The table below gives the density of states near the Fermi level and density of 10 crystals that contain zirconium, calculated with PBEsol in SIESTA 5.4.2.

\begin{tabular}{lrrr}
\hline
crystal & structure & DOS within 0.2 eV of the Fermi level (states/eV per atom) & density (g/cm³) \\
\hline
Zr3HfN4 & P-6m2 & 0.3 & 9.0 \\
Zr4CoAg & I422 & 1.2 & 7.7 \\
ZrPdF6 & R-3 & 1.0 & 4.3 \\
Zr3Hf2C5 & R-3m & 0.1 & 9.1 \\
ZrHfH4 & C2/m & 0.2 & 8.7 \\
Zr2SnC & P6\_3/mmc & 0.4 & 7.3 \\
Zr4HfC2O3 & R-3m & 0.4 & 8.3 \\
ZrTi4N5 & Immm & 0.4 & 5.9 \\
Zr6Ga2Ag & P-62m & 1.0 & 7.2 \\
ZrHf3Si4 & Pm & 0.2 & 9.1 \\
\hline
\end{tabular}

Compare Zr2SnC and Zr6Ga2Ag: the density differs little (7.3 g/cm³ against 7.2 g/cm³), while the density of states near the Fermi level differs markedly (0.4 states/eV per atom against 1.0 states/eV per atom). Where the density is higher, the density of states near the Fermi level is generally lower. One departure from the tendency involves Zr4CoAg and ZrTi4N5. Although Zr4CoAg has the higher density of the two, at 7.7 g/cm³ against 5.9 g/cm³, its density of states near the Fermi level of 1.2 states/eV per atom is higher than the 0.4 states/eV per atom of ZrTi4N5. For the 5 crystals that contain hafnium, the density averages 8.8 g/cm³. The remaining entries average 6.5 g/cm³.